Listed are 17 crystals of two elements together with their volume per atom and density. The numbers come from calculations with PBE, run in VASP. No calculation is behind the mean atomic mass. It is fixed by the composition given in the formula.

| crystal | volume per atom (Å³) | mean atomic mass (u) | density (g/cm³) |
|---|---|---|---|
| Mg2B3 (Pm-3m) | 15.8 | 16.2 | 1.7 |
| Be2S (Cmcm) | 15.1 | 16.7 | 1.8 |
| LiF (P3_121) | 10.1 | 13.0 | 2.1 |
| B3C2 (Cmmm) | 8.0 | 11.3 | 2.3 |
| BaBe (Fmmm) | 48.3 | 73.2 | 2.5 |
| LiS3 (Pm-3n) | 15.7 | 25.8 | 2.7 |
| Si3N (P1) | 14.4 | 24.6 | 2.8 |
| KZn2 (R-3m) | 32.8 | 56.6 | 2.9 |
| GaP2 (R-3m) | 21.0 | 43.9 | 3.5 |
| Be2Se (P-1) | 15.0 | 32.3 | 3.6 |
| Ti2Al (P4/mmm) | 17.4 | 40.9 | 3.9 |
| CdSe (wurtzite) | 29.9 | 95.7 | 5.3 |
| PbS (WC type) | 27.4 | 119.6 | 7.2 |
| Cu3H (Fm-3m) | 10.9 | 47.9 | 7.3 |
| CrMo3 (Cu3Au type) | 15.1 | 85.0 | 9.3 |
| HgSb (rock salt) | 27.5 | 161.2 | 9.7 |
| W2Se (P4/nmm) | 18.9 | 148.9 | 13.1 |

At 48.3 Å³, BaBe tops the table in volume per atom, while B3C2 sits at the bottom with 8.0 Å³. By and large, the mean atomic mass and the volume per atom rise together here: where the mean atomic mass is higher, the volume per atom is usually larger too. Cu3H runs against this trend. Its mean atomic mass is higher than that of Mg2B3 (47.9 u against 16.2 u), yet its volume per atom is smaller (10.9 Å³ against 15.8 Å³).